All values in the table were calculated with LAK in VASP and give the shear modulus, bulk modulus, longitudinal speed of sound and formation energy of 8 crystals that contain hafnium.

```
crystal,structure,shear modulus (GPa),bulk modulus (GPa),longitudinal speed of sound (km/s),formation energy (eV/atom)
HfSi2GeO8,Immm,143.8,265.7,8.49,-2.7214
HfO2,fluorite,119.3,266.9,6.31,-3.8537
SrHfO3,cubic perovskite,107.3,176.8,6.57,-3.7405
HfPbO3,cubic perovskite,95.2,177.0,5.49,-2.9243
HfPtSi,half-Heusler,73.6,168.3,4.76,-1.0801
HfSiC2,P-4m2,60.7,171.9,5.92,-0.0752
SrHfS3,cubic perovskite,42.4,82.5,5.35,-1.9716
SrHfSe3,cubic perovskite,31.8,67.1,4.34,-1.5598
```

- Of all entries, HfSi2GeO8 has the highest longitudinal speed of sound and SrHfSe3 the lowest longitudinal speed of sound, with 8.49 km/s and 4.34 km/s.
- The crystals with a higher shear modulus mostly also have a higher longitudinal speed of sound.
- One exception is HfO2, whose shear modulus (119.3 GPa) is higher than that of SrHfO3 (107.3 GPa) while its longitudinal speed of sound (6.31 km/s) is lower than that of SrHfO3 (6.57 km/s).